This table covers 9 crystals of four elements. Their maximum atomic spin moment, band gap and volume per atom come from PBE calculations run in VASP.

\begin{tabular}{lrrrr}
\hline
crystal & structure & max. spin moment of an atom (μB) & band gap (eV) & volume per atom (Å³) \\
\hline
ZrHfMn2Si2 & P-62m & 1.95 & 0.00 & 15.4 \\
Pt2MoSnS8 & C2/m & 1.47 & 0.00 & 22.2 \\
HfTiCrN3 & Imm2 & 2.37 & 0.00 & 10.2 \\
Mg2Mn2Te3Se & P3m1 & 4.29 & 0.00 & 24.4 \\
Mn2FeSiC & P4/mmm & 1.09 & 0.00 & 10.4 \\
MnCd5Te4Se2 & Cm & 4.23 & 0.45 & 33.2 \\
MnZn5Te4Se2 & Cm & 4.22 & 0.88 & 27.8 \\
ZrMnB2O6 & R-3 & 4.52 & 2.10 & 10.6 \\
Hf2MnZnO6 & R3 & 4.46 & 2.11 & 12.1 \\
\hline
\end{tabular}

At 33.2 Å³, the volume per atom of MnCd5Te4Se2 is the largest in the set, and at 10.2 Å³, that of HfTiCrN3 is the smallest. In this table, the volume per atom and the maximum atomic spin moment show no clear relation. Split by whether they contain selenium, the crystals differ in mean volume per atom: 28.5 Å³ for those 3, 13.5 Å³ for the others.

Band gaps calculated with PBE are usually smaller than measured ones.